Listed below are the densities of states near the Fermi level of 7 crystals with the cubic Laves structure. The numbers come from calculations with LDA as the method and Quantum ESPRESSO as the code. The geometries come from a prior relaxation with PBE, a method other than the one used for the properties. Unlike the other columns, the mean atomic mass needs no calculation. It is fixed by the chemical formula.

| crystal | DOS within 0.2 eV of the Fermi level (states/eV per atom) | mean atomic mass (u) |
|---|---|---|
| ZrNi2 | 1.04 | 69.5 |
| Fe2Ni | 0.93 | 56.8 |
| CaNi2 | 0.92 | 52.5 |
| HfNi2 | 0.65 | 98.6 |
| LaNi2 | 0.55 | 85.4 |
| NaAg2 | 0.29 | 79.6 |
| NaAu2 | 0.24 | 139.0 |

Of all crystals in the table, ZrNi2 has the highest density of states near the Fermi level, at 1.04 states/eV per atom, and NaAu2 the lowest, at 0.24 states/eV per atom. As a rule, where the density of states near the Fermi level is higher, the mean atomic mass is lower. The tendency does not hold for ZrNi2 compared with CaNi2. With 1.04 states/eV per atom its density of states near the Fermi level is higher than the 0.92 states/eV per atom of CaNi2, while its mean atomic mass of 69.5 u is higher than 52.5 u.